# The minimum direct gaps of crystals that contain selenium

This table collects calculated minimum direct gaps for 11 crystals that contain selenium. The calculations were carried out in VASP with HSEsol. All structures had first been relaxed with PBEsol, and these relaxed structures were then used for the calculations. The mean atomic mass in the table is not a calculated result, as it follows directly from the chemical formula.

```
crystal             minimum direct gap (eV)  mean atomic mass (u)
Mg6TeSeS4 (P3m1)                       1.96                  40.1
ZrSeO (P4/nmm)                         1.19                  62.1
Cu2ZnSnSe4 (I-42m)                     0.54                  78.4
ZrHfSe2S2 (C2)                         2.73                  82.0
RbNbSe3 (Amm2)                         1.30                  83.1
InSbSe3 (Cc)                           1.57                  94.7
Cd4TeSe2S (Pm)                         1.23                  95.9
TeSe (C2)                              0.56                 103.3
Cd6Te5Se (Cm)                          1.33                 116.0
OsSbSe (P2_1/c)                        2.00                 130.3
Pb2SeS (Pmn2_1)                        0.56                 131.4
```

The minimum direct gap ranges from 0.54 eV for Cu2ZnSnSe4 up to 2.73 eV for ZrHfSe2S2. No clear trend links the mean atomic mass to the minimum direct gap in this set of results.